Computed band gap, effective electron mass and effective hole mass of crystals of three elements

The band gap, effective electron mass and effective hole mass in the following table are calculated values. They were obtained with PBE in Elk for 6 crystals of three elements. The structures used here come from an earlier relaxation with LDA, not with the method of the present calculations. Unlike the other columns, the mean atomic mass comes straight from the formula and not from the calculations.

| crystal | band gap (eV) | electron mass (mₑ) | mean atomic mass (u) | hole mass (mₑ) |
|---|---|---|---|---|
| Al6SbAs5 (P3m1) | 0.5 | 0.32 | 54.86 | 0.286 |
| BaCa2Bi2 (P-3m1) | 1.1 | 0.48 | 127.09 | 0.354 |
| Al3As2P (P3m1) | 1.3 | 0.33 | 43.63 | 0.323 |
| Al4AsP3 (Amm2) | 1.3 | 0.31 | 34.47 | 0.315 |
| Zn4SeS3 (P3m1) | 1.8 | 0.17 | 54.58 | 0.388 |
| K4BrCl3 (Pmmm) | 4.9 | 0.37 | 42.83 | 0.958 |

If you compare the band gap and the effective hole mass column, you will see that a larger band gap mostly goes with a larger effective hole mass. One exception is Al4AsP3, whose band gap of 1.3 eV is larger than the 1.1 eV of BaCa2Bi2, whilst its effective hole mass, 0.315 mₑ, is smaller than 0.354 mₑ.